### Calculated maximum zone-centre phonon frequency without LO shift and longitudinal speed of sound of crystals of space group Pm that contain germanium

This table gives the maximum zone-centre phonon frequency without LO shift and longitudinal speed of sound for 13 crystals of space group Pm that contain germanium. The values come from calculations with PET-OMAD-S, done in UPET 0.3.1. The mean atomic mass in the table was not calculated. It is taken from the formula.

| crystal | max. phonon at Γ, no LO shift (cm⁻¹) | mean atomic mass (u) | longitudinal speed of sound (km/s) |
|---|---|---|---|
| Si7GeC8 | 891.6 | 22.8 | 11.02 |
| Si8GeC7 | 866.0 | 23.8 | 10.35 |
| Zr3Si2GeN8 | 926.8 | 36.8 | 5.77 |
| SiGeSnN4 | 958.3 | 39.4 | 6.81 |
| Si4GeSn2C5 | 816.2 | 40.2 | 7.52 |
| ZrTi3Si3Ge | 436.7 | 49.0 | 6.89 |
| Si5Ge6Sn | 394.2 | 57.9 | 5.32 |
| HfTi3Si3Ge | 438.5 | 59.9 | 6.20 |
| Si3Ge3Sn2 | 416.0 | 67.4 | 4.77 |
| SiGe10Sn | 369.9 | 72.8 | 4.60 |
| PdPtSiGe | 378.1 | 100.6 | 4.64 |
| PdPt3Ge4 | 245.3 | 122.8 | 4.19 |
| PdPtGe | 249.2 | 124.7 | 4.07 |

In most cases, a higher mean atomic mass goes with a lower maximum zone-centre phonon frequency without LO shift. SiGeSnN4 and Si7GeC8 go against this tendency. The mean atomic mass of SiGeSnN4 is higher, 39.4 u against 22.8 u. Yet its maximum zone-centre phonon frequency without LO shift is higher, 958.3 cm⁻¹ against 891.6 cm⁻¹. The maximum zone-centre phonon frequency without LO shift averages 857.9 cm⁻¹ over the 3 crystals that contain carbon. Over the rest it averages 481.3 cm⁻¹. At the top of the range in maximum zone-centre phonon frequency without LO shift stands SiGeSnN4, with 958.3 cm⁻¹. At the bottom stands PdPt3Ge4, with 245.3 cm⁻¹.